This entry gives the calculated lattice parameter a and elastic constant C11 for 11 crystals of space group P-3m1 that contain nitrogen, obtained with PBEsol in VASP.

\begin{tabular}{lrr}
\hline
crystal & a (Å) & C11 (GPa) \\
\hline
CrMoN2 & 2.77 & 635 \\
ZrNb2MoN4 & 2.93 & 498 \\
Ti2NCl & 3.04 & 280 \\
Sc5AlN6 & 3.12 & 436 \\
Nb4Si2CN & 3.19 & 306 \\
Sc5InN6 & 3.19 & 419 \\
Zr3C2N & 3.28 & 486 \\
Ti2CN4 & 3.28 & 219 \\
YIn5N6 & 3.33 & 326 \\
LaIn2N3 & 3.48 & 247 \\
Hf2CN4 & 3.49 & 239 \\
\hline
\end{tabular}

CrMoN2 shows the highest elastic constant C11 in the table, at 635 GPa, while Ti2CN4 shows the lowest elastic constant C11, at 219 GPa. The table shows a tendency for the elastic constant C11 to be lower when the lattice parameter a is larger. Zr3C2N runs against this trend. Its lattice parameter a is larger than that of Ti2NCl (3.28 Å against 3.04 Å), yet its elastic constant C11 is higher (486 GPa against 280 GPa).